### Computed ionisation energy, minimum direct gap and electron affinity of films with (11-20) faces that contain sulfur

The table lists 15 films with (11-20) faces that contain sulfur. For each, it gives the ionisation energy, minimum direct gap and electron affinity. The values were calculated with HSE06@PBE in GPAW. Before these calculations, the structures were relaxed with PBEsol.

| crystal | crystal structure | film | ionisation energy (eV) | minimum direct gap (eV) | electron affinity (eV) |
|---|---|---|---|---|---|
| MgZnS2(11-20) | R3m | 3.9 Å | 7.208 | 4.3 | 2.940 |
| ZnS(11-20) | P6_3mc | 7.6 Å | 6.994 | 3.9 | 3.134 |
| LiAlS2(11-20) | P3m1 | 7.5 Å | 6.892 | 3.9 | 3.068 |
| MgCdS2(11-20) | P3m1 | 6.1 Å | 6.887 | 3.6 | 3.321 |
| LiInS2(11-20) | R3m | 5.6 Å | 6.577 | 3.3 | 3.378 |
| Mg3Te2S(11-20) | P3m1 | 8.7 Å | 6.293 | 3.2 | 3.056 |
| ZnHgSeS(11-20) | R3m | 6.1 Å | 6.284 | 2.2 | 4.060 |
| Zn2TeS(11-20) | R3m | 8.1 Å | 6.002 | 2.8 | 3.252 |
| GeS(11-20) | R3m | 3.8 Å | 5.355 | 2.2 | 3.636 |
| Ge2TeS(11-20) | R3m | 4.0 Å | 5.180 | 1.5 | 3.726 |
| Al2CS(11-20) | P3m1 | 5.2 Å | 5.041 | 1.6 | 3.415 |
| BaZrS3(11-20) | P3m1 | 8.9 Å | 4.948 | 2.8 | 2.256 |
| KBiS2(11-20) | R-3m | 8.2 Å | 4.874 | 2.7 | 2.163 |
| Na3LiS4(11-20) | P-6m2 | 10.8 Å | 4.857 | 2.2 | 2.659 |
| BaCa2S3(11-20) | P-3m1 | 6.2 Å | 4.518 | 2.5 | 1.984 |

A higher ionisation energy generally went with a larger minimum direct gap. This was a tendency, not a strict rule. The tendency failed for Ge2TeS(11-20) and BaCa2S3(11-20). Ge2TeS(11-20) had a higher ionisation energy (5.180 eV against 4.518 eV). But its minimum direct gap of 1.5 eV was smaller than the 2.5 eV of BaCa2S3(11-20).